Density and mean nearest-neighbour distance in crystals of three elements, computed values

For 14 crystals of three elements, density and mean nearest-neighbour distance were computed using LDA+U in GPAW, and the results are collected below. No calculation lies behind the mean atomic mass. It is fixed by the composition in the formula.

| crystal | structure | density (g/cm³) | mean nearest-neighbour distance (Å) | mean atomic mass (u) |
|---|---|---|---|---|
| FeH2O2 | P-3m1 | 3.9 | 1.208 | 18.0 |
| LaAlO3 | cubic perovskite | 6.7 | 2.029 | 42.8 |
| LiNiO2 | P4/mmm | 5.5 | 1.864 | 24.4 |
| GaCuO2 | P6_3/mmc | 6.4 | 1.865 | 41.3 |
| CuScO2 | P6_3/mmc | 4.8 | 1.873 | 35.1 |
| YVO4 | I4_1/amd | 4.4 | 1.788 | 34.0 |
| BiFeO3 | P4mm | 8.2 | 1.975 | 62.6 |
| LiVO3 | R-3 | 3.8 | 1.780 | 21.2 |
| ScFeO3 | P4mm | 4.3 | 1.917 | 29.8 |
| LaTiO3 | cubic perovskite | 6.7 | 2.100 | 47.0 |
| LiCoO2 | R-3m | 5.2 | 1.939 | 24.5 |
| VAuO3 | R-3 | 8.5 | 1.867 | 59.2 |
| LiCoO2 | P6_3mc | 5.2 | 1.932 | 24.5 |
| NiH2O2 | P-3m1 | 4.4 | 1.193 | 18.5 |

The mean atomic mass mostly follows the mean nearest-neighbour distance: the larger the one, the higher the other, with some exceptions. Compare LiCoO2 (R-3m) with GaCuO2. The mean nearest-neighbour distance of LiCoO2 (R-3m) is 1.939 Å, that of GaCuO2 1.865 Å, and yet the mean atomic mass of LiCoO2 (R-3m) (24.5 u) is lower than that of GaCuO2 (41.3 u). Likewise for LiCoO2 (P6_3mc) against VAuO3: the mean nearest-neighbour distance of LiCoO2 (P6_3mc) is larger, 1.932 Å against 1.867 Å, yet its mean atomic mass is lower, 24.5 u against 59.2 u.